**Crystals that contain oxygen: calculated Debye temperature and shear modulus**

For 18 crystals that contain oxygen, the Debye temperature and shear modulus were calculated with SevenNet-0 in SevenNet and are given in the table. Whether all of these crystals can be made is not shown by the calculations. Some exist only on paper.

```
crystal         structure  elastic Debye temperature (K)  shear modulus (GPa)
YAgTeO                R3m                         125.98                  7.1
SnSiO4              P-3m1                         376.17                 25.9
NaFe4BiO8             R3m                         318.60                 26.9
CaMoSnO6             P312                         376.66                 34.4
CdO             rock salt                         332.47                 44.0
ZrGeO4              I-4m2                         450.08                 48.3
La2Ti3PdO10         I-4m2                         424.67                 50.0
La2AlInO6             R-3                         391.25                 50.0
Ga2SiO5              Pnma                         542.25                 60.1
BaHfSO2            P4/mmm                         403.06                 70.8
NaTa2Ag3Sb2O12         R3                         442.10                 72.4
MgTiO3                R-3                         674.69                 75.0
Ba2NbAlO6           Fm-3m                         506.14                 80.4
NiP2O6              P-31m                         698.04                 85.1
TiAl2O5              Cmcm                         738.31                 85.2
SrTi2PbO6           Fm-3m                         536.43                 91.6
HfZn2SiO6          P2_1/c                         564.41                 96.0
SiGeSn2O8              Pm                         621.89                102.6
```

The highest shear modulus in the table belongs to SiGeSn2O8, at 102.6 GPa, and the lowest to YAgTeO, at 7.1 GPa. In general, the Debye temperature is higher where the shear modulus is higher. SrTi2PbO6 has a higher shear modulus than MgTiO3, 91.6 GPa against 75.0 GPa. Its Debye temperature is nevertheless lower, 536.43 K against 674.69 K.